Table 1 lists the surface energy, electron affinity, mean nearest-neighbour distance and band gap of 7 films that contain boron. I calculated all values with PBEsol in VASP 6.6.1.

```
crystal	crystal structure	film	surface energy (J/m²)	electron affinity (eV)	mean nearest-neighbour distance (Å)	band gap (eV)
NaBF4(100)	Cmcm	10.2 Å	0.1	1.604	1.5577	7.794
In2BAs3(11-20)	P3m1	6.0 Å	0.2	4.261	2.3039	0.337
AlBAs2(11-20)	R3m	9.2 Å	0.6	4.594	2.1498	0.337
AlB4As5(11-20)	R3m	7.0 Å	1.1	4.692	2.0703	0.448
B3SbAs2(11-20)	P3m1	3.5 Å	1.1	4.198	2.0123	1.010
BP(10-10)	wurtzite	5.5 Å	1.6	4.584	1.8746	0.839
AlB2N3(11-20)	P3m1	4.1 Å	1.9	4.297	1.5398	0.814
```

As a rule, though not without exception, a crystal with a larger mean nearest-neighbour distance has a smaller band gap here. This does not hold for B3SbAs2(11-20) and AlB2N3(11-20). Although B3SbAs2(11-20) has the larger mean nearest-neighbour distance (2.0123 Å against 1.5398 Å), its band gap (1.010 eV) is larger than that of AlB2N3(11-20) (0.814 eV). Of the crystals in the table, 4 contain arsenic. Their band gap averages 0.533 eV, against 3.149 eV for all others. With mean nearest-neighbour distances of 1.5577 Å and 1.5398 Å, NaBF4(100) and AlB2N3(11-20) are almost alike in this respect. Their band gaps, however, are distinctly different: 7.794 eV and 0.814 eV.